**Calculated values of phonon-limited resistivity at 300 K and volume per atom across crystals of space group P6_3/mmc**

What follows is a table of phonon-limited resistivity at 300 K and volume per atom for 9 crystals of space group P6_3/mmc, computed with the unnamed code at the PBEsol level.

| crystal | resistivity from phonons at 300 K (μΩ cm) | volume per atom (Å³) |
|---|---|---|
| Ni3Sn | 10.9 | 12.42 |
| Ti2GaN | 20.3 | 12.65 |
| Nb2PC | 15.5 | 13.33 |
| NbIr3 | 8.3 | 14.62 |
| Ti2AlB | 32.6 | 14.72 |
| Nb2Al3Ir | 41.8 | 15.26 |
| Ti2InGe | 46.8 | 18.84 |
| Hf2S | 41.9 | 18.86 |
| ZrAs | 30.4 | 19.86 |

As a rule, though not without exceptions, the crystals whose phonon-limited resistivity at 300 K is higher are also those whose volume per atom is larger. Set against NbIr3, Ti2GaN breaks the pattern: with 20.3 μΩ cm its phonon-limited resistivity at 300 K is higher than the 8.3 μΩ cm of NbIr3, but with 12.65 Å³ its volume per atom is smaller than the 14.62 Å³ of NbIr3. Although the phonon-limited resistivity at 300 K of Nb2Al3Ir is close to that of Hf2S, at 41.8 μΩ cm compared with 41.9 μΩ cm, the two crystals have clearly different volumes per atom, 15.26 Å³ for Nb2Al3Ir and 18.86 Å³ for Hf2S.